We calculated the band gap and mean nearest-neighbour distance of 18 crystals that contain bismuth with rev-vdW-DF2, running the calculations in VASP 6.6.1. The table gathers the results. The mean atomic mass is listed for convenience. It is taken from the formula, not from the calculations.

| crystal | band gap (eV) | mean atomic mass (u) | mean nearest-neighbour distance (Å) |
|---|---|---|---|
| WMoBi2Br2 (P-6m2) | 0.0 | 143 | 2.7914 |
| PbBi2Te2S2 (R3m) | 0.0 | 135 | 2.9414 |
| In2GeBi2Te7 (P-3m1) | 0.0 | 134 | 3.0147 |
| Bi2TeSeS (C2/m) | 0.2 | 131 | 2.9293 |
| Ga2GeBi2Te7 (P3m1) | 0.0 | 127 | 2.9489 |
| Bi2Se2S (R-3m) | 0.2 | 122 | 2.8933 |
| Bi3SbTeSe3S2 (Cm) | 0.3 | 118 | 2.8576 |
| Bi2S3 (R-3m) | 0.6 | 103 | 2.7930 |
| Sc3BiTe4Se2 (R3m) | 0.3 | 101 | 2.8556 |
| Bi2SO2 (R3m) | 1.1 | 96 | 2.4897 |
| BiSbSeS2 (R3m) | 0.3 | 95 | 2.8087 |
| BiSb3Se2S4 (Pm) | 0.2 | 86 | 2.7392 |
| InBiS3 (R3m) | 1.0 | 84 | 2.6809 |
| ScGeBi3S7 (P3m1) | 0.9 | 81 | 2.6920 |
| InGe2BiS5 (P3m1) | 0.7 | 70 | 2.6723 |
| NiBiSO2 (Pmm2) | 0.0 | 66 | 2.1234 |
| MnBiO3 (R3m) | 0.0 | 62 | 2.0130 |
| SnBiPS6 (R3) | 0.4 | 61 | 2.3702 |

There is a tendency here, though not a strict law. A higher mean atomic mass generally goes with a larger mean nearest-neighbour distance. The trend breaks for WMoBi2Br2 and Bi2Se2S: WMoBi2Br2 has a higher mean atomic mass (143 u, against 122 u for Bi2Se2S), but the mean nearest-neighbour distance of WMoBi2Br2 is smaller, at 2.7914 Å against 2.8933 Å.